Here are 7 crystals that contain germanium with their band gaps. The values come from r2SCANh calculations run in VASP. Structural relaxation was done separately, with r2SCAN+rVV10, before any of these values were calculated. The mean atomic mass column comes straight from the formula, not from the calculations.

```
crystal            mean atomic mass (u)  band gap (eV)
SiGe4C3 (Pmm2)                    44.33            0.8
GeSe (Pnma)                       75.80            1.5
Ge2TeSe (Pmn2_1)                  87.96            0.9
GeH4 (C2/c)                       15.33            2.0
GeH4 (P2_12_12_1)                 15.33            7.1
Ge2SeS (Pmc2_1)                   64.07            1.7
Ge2O3 (R-3)                       38.65            3.8
```

Broadly, the crystals with a higher mean atomic mass are the ones with a smaller band gap, though there are exceptions. GeSe doesn't fit that tendency. Its mean atomic mass is higher than that of SiGe4C3 (75.80 u against 44.33 u), yet its band gap is larger (1.5 eV against 0.8 eV).